# Crystals that contain nitrogen: minimum optical phonon frequency and maximum zone-centre phonon frequency without LO shift

The table lists the minimum optical phonon frequency and maximum zone-centre phonon frequency without LO shift of 11 crystals that contain nitrogen. The values were calculated with LDA in VASP.

| crystal | min. optical phonon at Γ (cm⁻¹) | max. phonon at Γ, no LO shift (cm⁻¹) |
|---|---|---|
| B2AsN (P-4m2) | 312.4 | 850 |
| ZnSiN2 (R3m) | 168.5 | 1011 |
| Ca3SbN (Pm-3m) | 116.4 | 329 |
| SrZrN2 (R-3m) | 114.9 | 599 |
| Sr2NCl (R-3m) | 113.7 | 402 |
| SrHfN2 (R-3m) | 104.6 | 618 |
| TaSeN (P2_1/c) | 88.0 | 736 |
| Sr3SbN (Pm-3m) | 76.4 | 252 |
| NbAuN2 (R-3m) | 70.0 | 759 |
| Al2PN (P-6m2) | −309.4 | 721 |
| InAlN2 (P-6m2) | −328.7 | 681 |

The lowest maximum zone-centre phonon frequency without LO shift is found for Sr3SbN, with 252 cm⁻¹. The highest is found for ZnSiN2, with 1011 cm⁻¹. These crystals show no clear trend in the minimum optical phonon frequency with the maximum zone-centre phonon frequency without LO shift. Averaged over the 4 crystals that contain strontium, the maximum zone-centre phonon frequency without LO shift is 468 cm⁻¹. Averaged over the others, it is 727 cm⁻¹.

Some frequencies in the table are negative. By convention, these are imaginary frequencies. Their presence shows that the structure is not stable in this form.